## Lattice parameter b, lattice parameter c and mean nearest-neighbour distance of crystals of space group Ibam

The following table covers 8 crystals of space group Ibam and gives their lattice parameter b, lattice parameter c and mean nearest-neighbour distance as calculated with PET-OMat-S+D3(BJ) in UPET 0.3.1.

```
crystal    b (Å)  c (Å)  mean nearest-neighbour distance (Å)
SiS2       9.860  5.513                               2.1395
Na2ZnSe2  11.567  6.034                               2.6359
BeBr2     10.404  5.503                               2.1892
Na2CdSe2  11.291  6.293                               2.7467
SiSe2      9.521  5.821                               2.2966
Na2CaSe2  10.607  7.164                               2.7997
Cs2MnS2   13.824  6.425                               2.8635
BeCl2      9.784  5.179                               2.0261
```

Crystals with a larger lattice parameter c mostly have a larger mean nearest-neighbour distance as well. The trend fails for SiS2 against BeBr2: SiS2 leads in lattice parameter c (5.513 Å against 5.503 Å), but its mean nearest-neighbour distance is smaller (2.1395 Å against 2.1892 Å). The lattice parameter c ranges from 5.179 Å for BeCl2 up to 7.164 Å for Na2CaSe2. Crystals that contain sodium, 3 in all, average 6.497 Å in lattice parameter c, against 5.688 Å for the remainder.